Here, 7 crystals of space group Pnnm that contain arsenic are listed with their lattice parameter b, lattice parameter c and density. Each value was computed with PET-OMat-S in UPET.

| crystal | b (Å) | c (Å) | density (g/cm³) |
|---|---|---|---|
| FeAs2 | 5.9672 | 2.876 | 7.4 |
| RuAs2 | 6.2491 | 3.018 | 8.1 |
| OsAs2 | 6.2710 | 3.029 | 10.8 |
| CoAs2 | 5.9088 | 3.085 | 7.4 |
| CoNiAs2 | 6.2023 | 3.580 | 7.9 |
| NiAs2 | 5.8399 | 3.592 | 7.0 |
| PtAs2 | 6.0880 | 3.908 | 9.9 |

In most cases, a higher density goes with a larger lattice parameter b. The trend does not hold for PtAs2 and RuAs2. PtAs2 has a density of 9.9 g/cm³, while RuAs2 has 8.1 g/cm³. However, PtAs2 has a lattice parameter b of 6.0880 Å, which is smaller than the 6.2491 Å of RuAs2. The density ranges from 7.0 g/cm³ for NiAs2 to 10.8 g/cm³ for OsAs2.